In the table, calculated values of the bulk modulus, transverse speed of sound and elastic constant C13 are given for 16 crystals of three elements. The calculations were performed with UPET at the PET-OMat-S level.

| crystal | structure | bulk modulus (GPa) | transverse speed of sound (km/s) | C13 (GPa) |
|---|---|---|---|---|
| Nb5CN4 | R-3m | 275 | 3.6 | 231.33 |
| Nb2Co3Ru3 | P-4m2 | 228 | 3.2 | 189.16 |
| GaAlN2 | R-3m | 214 | 5.2 | 58.64 |
| AlCu2Mo3 | P4/mmm | 191 | 2.3 | 146.12 |
| Co2NiPd2 | R3m | 184 | 2.7 | 110.20 |
| Al3Ni12Hg | P4/mmm | 176 | 2.9 | 150.02 |
| In2MoO6 | P-31m | 176 | 3.7 | 126.32 |
| TiAl2Pt | P4/mmm | 131 | 2.6 | 117.86 |
| LaInN2 | P4/mmm | 117 | 2.9 | 91.08 |
| In2Ni3Au | P6/mmm | 109 | 1.9 | 67.83 |
| Al3CoNi | R3m | 109 | 3.3 | 70.63 |
| GaCuAg | P3m1 | 91 | 1.6 | 70.95 |
| YCdPt | I4mm | 84 | 1.7 | 62.37 |
| LaGa5Ir | P4/mmm | 80 | 2.5 | 50.70 |
| Mn2ZnCd | P4/mmm | 79 | 2.4 | 71.77 |
| Al4InSb5 | R3m | 45 | 2.4 | 23.19 |

The extremes of the elastic constant C13 are given by Nb5CN4 with 231.33 GPa at the upper end and by Al4InSb5 with 23.19 GPa at the lower end. Where the bulk modulus is higher, the elastic constant C13 is mostly higher too. GaAlN2 goes against this: its bulk modulus is higher than that of LaInN2 (214 GPa against 117 GPa), yet its elastic constant C13 is lower (58.64 GPa against 91.08 GPa).